The following table collects calculated values of the distance to the site's neighbours, density of states near the Fermi level and change in volume per atom for 11 point defects in crystals that contain nickel. Each value was obtained with PBEsol, as implemented in VASP 6.6.1.

| crystal | crystal structure | defect | mean distance to neighbours (Å) | DOS within 0.4 eV of the Fermi level (states/eV per atom) | change in volume (%) |
|---|---|---|---|---|---|
| NiPtSiGe | Pmn2_1 | Pb-doped, cell of 32 atoms | 2.80 | 0.36 | 3.428 |
| Ni3Ge | Cu3Au type | 25% Ga | 2.50 | 0.86 | 0.038 |
| Co2Ni3Pd | P3m1 | 16.7% Zn, −3% biaxial strain in the (0001) plane | 2.54 | 1.12 | 0.922 |
| CoNi2PdSi4 | Pm | 25% Pt | 2.42 | 0.28 | 3.428 |
| NiBi | NiAs type | As-doped, cell of 32 atoms | 2.49 | 0.60 | -1.573 |
| Ni5Pt3Si4 | P3m1 | 8.33% Bi | 2.75 | 0.41 | 4.997 |
| Fe2CoNi | Pmmm | 12.5% Ru | 2.50 | 1.20 | 0.167 |
| MnFe2Ni9 | Cmmm | 5.56% Ag | 2.56 | 0.83 | 2.600 |
| CoNi | P4/mmm | 6.25% Fe | 2.46 | 1.16 | 0.369 |
| CoNi3PdPt3 | P-4m2 | 8.33% Cu | 2.66 | 1.29 | -0.934 |
| Ni2B | I4/mcm | 12.5% S | 2.23 | 0.55 | 3.672 |

The change in volume per atom ranges from -1.573 % for As-doped NiBi to 4.997 % for Ni5Pt3Si4 with 8.33% Bi. A higher density of states near the Fermi level usually goes together with a smaller change in volume per atom in this table. The tendency does not hold for CoNi with 6.25% Fe and As-doped NiBi: CoNi with 6.25% Fe has the higher density of states near the Fermi level, 1.16 states/eV per atom against 0.60 states/eV per atom, but a larger change in volume per atom, 0.369 % against -1.573 %. The 3 crystals that contain silicon have a mean change in volume per atom of 3.951 %. For the others, the mean is 0.658 %.